Fermi velocity and density of states near the Fermi level across crystals of two elements

I ran WC calculations in GPAW for 9 crystals of two elements. The table gives their Fermi velocity and density of states near the Fermi level. I took structures that had already been relaxed with r2SCAN. The mean atomic mass is simply taken from the composition.

\begin{tabular}{lrrrr}
\hline
crystal & structure & mean Fermi velocity (×10⁵ m/s) & mean atomic mass (u) & DOS within 0.2 eV of the Fermi level (states/eV per atom) \\
\hline
ZrC & rock salt & 5.6 & 52 & 0.15 \\
BeTe & NiAs type & 5.7 & 68 & 0.16 \\
Si3C & P3m1 & 4.9 & 24 & 0.22 \\
Ta2C & CdI2 type & 4.4 & 125 & 0.24 \\
HgS & rock salt & 5.5 & 116 & 0.47 \\
SiSb & P6/mmm & 13.0 & 75 & 0.51 \\
TaAg & P4/nmm & 4.2 & 144 & 0.82 \\
TiMo & C2/m & 3.4 & 72 & 1.19 \\
CuRh & Cmmm & 3.5 & 83 & 1.26 \\
\hline
\end{tabular}

Crystals with a higher density of states near the Fermi level mostly have a lower Fermi velocity. It is a tendency, not a strict rule. Compare SiSb with Si3C. SiSb has the higher density of states near the Fermi level of the two, 0.51 states/eV per atom against 0.22 states/eV per atom. Its Fermi velocity is still higher, 13.0 ×10⁵ m/s against 4.9 ×10⁵ m/s. The Fermi velocity ranges from 3.4 ×10⁵ m/s for TiMo to 13.0 ×10⁵ m/s for SiSb.